## Crystals that contain iodine: elastic constant C44 and bulk modulus

Below are elastic constant C44 and bulk modulus of 10 crystals that contain iodine. All values were calculated with r2SCAN+D3(BJ) in the unnamed code.

| crystal | C44 (GPa) | bulk modulus (GPa) |
|---|---|---|
| SrCaSbI (P4/mmm) | 15 | 31.78 |
| LaIO (P4/nmm) | 14 | 31.14 |
| YIO (P4/nmm) | 10 | 35.75 |
| CuI2 (P4_2/nmc) | 9 | 20.16 |
| ZnI2 (P4_2/nmc) | 8 | 15.64 |
| Na6CdI8 (Fm-3m) | 8 | 16.49 |
| CdI2 (P4_2/nmc) | 7 | 12.95 |
| YI (P-3m1) | 7 | 24.38 |
| MgI2 (P4_2/nmc) | 7 | 12.19 |
| HgI2 (P4_2/nmc) | 6 | 13.76 |

Of all crystals here, YIO has the highest bulk modulus and MgI2 the lowest. A higher elastic constant C44 is mostly found in crystals whose bulk modulus is higher. The trend fails for YI against ZnI2. Bulk modulus: 24.38 GPa and 15.64 GPa. Elastic constant C44: 7 GPa and 8 GPa. So YI has the higher bulk modulus, yet its elastic constant C44 is lower. HgI2 is also an exception. Its bulk modulus is higher than that of MgI2 (13.76 GPa against 12.19 GPa), yet its elastic constant C44 is lower (6 GPa against 7 GPa). Down one group the bulk modulus changes direction along the way, as the series ZnI2 15.64 GPa, CdI2 12.95 GPa, HgI2 13.76 GPa shows.